### Table: density, basal-plane lattice thermal conductivity at 300 K and volume per atom for crystals that contain aluminium

Below are 7 crystals that contain aluminium with their density, basal-plane lattice thermal conductivity at 300 K and volume per atom. The values were calculated with PET-OMat-S+D3(BJ), using UPET. The mean atomic mass is not an output of the calculations but is fixed by the formula.

| crystal | structure | density (g/cm³) | basal-plane lattice thermal conductivity at 300 K (W/(m K)) | volume per atom (Å³) | mean atomic mass (u) |
|---|---|---|---|---|---|
| ScAlN2 | P3m1 | 3.4 | 74 | 12.30 | 24.99 |
| Al2InN3 | I-4m2 | 4.9 | 109 | 12.00 | 35.13 |
| GaAlN2 | R3m | 4.7 | 171 | 10.96 | 31.18 |
| AlN | R3m | 3.3 | 248 | 10.43 | 20.49 |
| Al2InAs3 | P3m1 | 4.4 | 23 | 24.58 | 65.59 |
| Al2GaAs3 | P3m1 | 4.2 | 42 | 22.82 | 58.08 |
| GaAlAs2 | P3m1 | 4.5 | 38 | 22.84 | 61.64 |

Sorted by basal-plane lattice thermal conductivity at 300 K, the crystals stand in exactly the reverse order of that by volume per atom. The volume per atom ranges from 10.43 Å³ for AlN to 24.58 Å³ for Al2InAs3.